Listed below are 7 films that contain niobium together with their mean nearest-neighbour distance and work function, as calculated with PBE using GPAW 26.7.0.

| crystal | crystal structure | film | mean nearest-neighbour distance (Å) | work function (eV) |
|---|---|---|---|---|
| TiNb3V2(010) | – | 14 Å, Ti at the surface | 2.67 | 4.555 |
| NbW(010) | Cmme | 4.6 Å | 2.67 | 4.509 |
| TaNbGa6(110) | Cmme | 6.9 Å | 2.65 | 4.310 |
| NbSiAs(100) | P4/nmm | 3.5 Å | 2.52 | 4.274 |
| TaNbV3(110) | – | 8 Å, Nb at the surface | 2.54 | 3.956 |
| NbWO4(100) | I-4m2 | 4.0 Å | 1.90 | 3.926 |
| NbW2Mo2(100) | – | 13 Å, Nb at the surface | 2.70 | 3.642 |

The largest work function in the table belongs to TiNb3V2(010) (4.555 eV), the smallest to NbW2Mo2(100) (3.642 eV). Here the work function varies without clear regard to the mean nearest-neighbour distance. TiNb3V2(010) and NbW2Mo2(100) have nearly the same mean nearest-neighbour distance, 2.67 Å and 2.70 Å, but clearly different values of work function, 4.555 eV and 3.642 eV.